Table of band gap and effective electron mass for crystals that contain germanium

The table lists the band gap and effective electron mass of 15 crystals that contain germanium, calculated with mBJ in VASP. The crystal structures were relaxed beforehand with PBEsol. Of the listed quantities, the mean atomic mass is the one that does not depend on the calculations, since the formula determines it.

\begin{tabular}{lrrr}
\hline
crystal & mean atomic mass (u) & band gap (eV) & electron mass (mₑ) \\
\hline
Na2MgGeO4 (C2/m) & 25.9 & 5.21 & 0.51 \\
MgGeO3 (Pnma) & 29.0 & 4.67 & 0.46 \\
MgZnGeO4 (Imma) & 32.3 & 4.02 & 0.37 \\
Ge2SiN4 (P2\_1/m) & 32.8 & 4.31 & 0.37 \\
Y2SiGeO7 (Cm) & 35.5 & 6.81 & 0.67 \\
Mg3In2GeO8 (Cm) & 35.9 & 3.79 & 0.41 \\
SiGe5N8 (R-3m) & 35.9 & 3.54 & 0.41 \\
Si3GeP4SeO (P1) & 37.6 & 1.27 & 0.37 \\
Si4GeSn3C8 (R3m) & 39.8 & 1.58 & 0.35 \\
ZrGe2SnO6 (Fm-3m) & 45.1 & 2.55 & 0.37 \\
HfGe5N8 (Pm) & 46.7 & 2.88 & 0.32 \\
HfGeSn2O8 (P2/m) & 51.4 & 3.34 & 0.35 \\
GeSn5N8 (Pm) & 55.6 & 1.41 & 0.20 \\
Hf2GeN4 (Pm) & 69.4 & 2.37 & 0.49 \\
ZrNiGe (half-Heusler) & 74.2 & 0.67 & 0.65 \\
\hline
\end{tabular}

The largest band gap belongs to Y2SiGeO7, at 6.81 eV. The smallest band gap belongs to ZrNiGe, at 0.67 eV. As a tendency, a larger band gap goes with a lower mean atomic mass. A few crystals may depart from it. Not every pair follows the tendency. HfGeSn2O8 has the larger band gap (3.34 eV, compared with 1.27 eV for Si3GeP4SeO), yet its mean atomic mass is higher (51.4 u, compared with 37.6 u).